# Calculated density and volume per atom of crystals of space group P4/mmm

Below are density and volume per atom for 12 crystals of space group P4/mmm, as obtained from calculations with PBE in Quantum ESPRESSO 7.5. Unlike the other columns, the mean atomic mass does not come from the calculations but from the formula.

| crystal | density (g/cm³) | volume per atom (Å³) | mean atomic mass (u) |
|---|---|---|---|
| Li2HCl | 1.509 | 13.9 | 12.58 |
| B2PN | 3.377 | 8.2 | 16.65 |
| CsPbIF2 | 4.998 | 33.6 | 101.00 |
| LaScAl2O6 | 5.318 | 10.4 | 33.38 |
| Mg2ZnCdO4 | 5.454 | 11.1 | 36.30 |
| YTiN2 | 5.605 | 12.2 | 41.20 |
| CaPbF4 | 5.625 | 15.9 | 53.88 |
| SbAs | 6.402 | 25.5 | 98.34 |
| InSb | 6.632 | 29.6 | 118.29 |
| CsInSn2O6 | 6.885 | 14.0 | 58.11 |
| LaTaPb2O6 | 8.317 | 16.6 | 83.03 |
| ZnPt | 14.892 | 14.5 | 130.23 |

- A larger volume per atom mostly goes with a higher mean atomic mass in this table.
- SbAs and ZnPt do not follow this tendency. SbAs has the larger volume per atom (25.5 Å³ against 14.5 Å³), but its mean atomic mass is lower (98.34 u against 130.23 u).
- The largest volume per atom in the table belongs to CsPbIF2 (33.6 Å³), the smallest to B2PN (8.2 Å³).

The results do not address whether each crystal can be made. Not all of them have been made, and some exist only on paper.